We calculate lattice parameter b, longitudinal speed of sound and bulk modulus for 11 crystals of space group Cmc2_1 with PBEsol, using Quantum ESPRESSO, and list them below.

```
crystal,b (Å),longitudinal speed of sound (km/s),bulk modulus (GPa)
Sc2AlN3,6.13,8.508,168
Si2N2O,5.52,9.460,125
Al3P2N,6.20,8.455,114
Al3As2N,6.35,6.630,102
Ti2N2O,5.98,6.977,102
Ga3As2N,6.40,5.433,96
Cu2SiO3,5.16,4.452,68
Li2SnO3,5.60,4.803,60
Li2PbO3,5.63,3.805,57
Si2As2O,6.31,4.408,33
Li2AgI3,7.80,2.443,19
```

At the top in bulk modulus stands Sc2AlN3 with 168 GPa, at the bottom Li2AgI3 with 19 GPa. Sorting by bulk modulus roughly sorts by longitudinal speed of sound too: the higher the bulk modulus, the higher the longitudinal speed of sound, on the whole. Not every pair follows the rule. The bulk modulus of Sc2AlN3 is higher than that of Si2N2O, 168 GPa against 125 GPa, yet its longitudinal speed of sound, 8.508 km/s, is lower than that of Si2N2O, 9.460 km/s.